Crystals that contain silicon and their calculated maximum zone-centre phonon frequency without LO shift and transverse speed of sound

Each row is one of 10 crystals that contain silicon, and the columns give the maximum zone-centre phonon frequency without LO shift and transverse speed of sound. The numbers are calculated, using PET-MAD-S 1.6 as implemented in UPET.

\begin{tabular}{lrrr}
\hline
crystal & structure & max. phonon at Γ, no LO shift (cm⁻¹) & transverse speed of sound (km/s) \\
\hline
Ag2SiSn & Pmn2\_1 & 257.7 & 1.3 \\
SrCdSi & P-6m2 & 265.8 & 2.6 \\
SrZnSi3 & I4mm & 347.7 & 2.6 \\
HfTiSi2Ge2 & F222 & 356.5 & 3.4 \\
ZrTiMoSi6 & P2 & 391.1 & 4.9 \\
Ru2SiGe & P2\_1 & 395.2 & 2.8 \\
HfVSi2 & Pmmm & 395.8 & 2.7 \\
W2SiGe & P-6m2 & 451.7 & 3.4 \\
Zr5SiN8 & R-3m & 832.1 & 3.9 \\
SiC & P6\_3mc & 906.6 & 7.3 \\
\hline
\end{tabular}

- Roughly speaking, the crystals that have the higher maximum zone-centre phonon frequency without LO shift are also the ones with the higher transverse speed of sound, though there are exceptions.
- One pair that breaks the pattern is HfVSi2 and HfTiSi2Ge2. The maximum zone-centre phonon frequency without LO shift of HfVSi2 is 395.8 cm⁻¹ and that of HfTiSi2Ge2 is 356.5 cm⁻¹, yet the transverse speed of sound of HfVSi2, 2.7 km/s, is lower than the 3.4 km/s of HfTiSi2Ge2.
- Of all the crystals here, SiC has the highest maximum zone-centre phonon frequency without LO shift, at 906.6 cm⁻¹, and Ag2SiSn has the lowest, at 257.7 cm⁻¹.